Table of mean nearest-neighbour distance and work function for films that contain bismuth

The table lists mean nearest-neighbour distance and work function for 6 films that contain bismuth, calculated with vdW-DF-cx in SIESTA 5.4.2.

```
crystal       crystal structure                     film  mean nearest-neighbour distance (Å)  work function (eV)
VAlBi(0001)              P3_112                    7.2 Å                                 2.72               3.938
GaBi(110)           zinc blende                   11.2 Å                                 2.77               3.971
Ga2BiSb(100)                  –  11 Å, Bi at the surface                                 2.89               3.803
LuBi(001)             rock salt                   12.3 Å                                 3.04               3.924
YBi(110)              rock salt                   13.2 Å                                 3.09               3.617
SrBi3(111)           Cu3Au type                   11.5 Å                                 3.42               3.627
```

GaBi(110) has the largest work function in the table, 3.971 eV, and YBi(110) the smallest, 3.617 eV. Crystals with a larger mean nearest-neighbour distance mostly have a smaller work function. Counterexample: GaBi(110), mean nearest-neighbour distance 2.77 Å, work function 3.971 eV, against VAlBi(0001), mean nearest-neighbour distance 2.72 Å, work function 3.938 eV. The mean nearest-neighbour distance is larger for GaBi(110), the work function larger.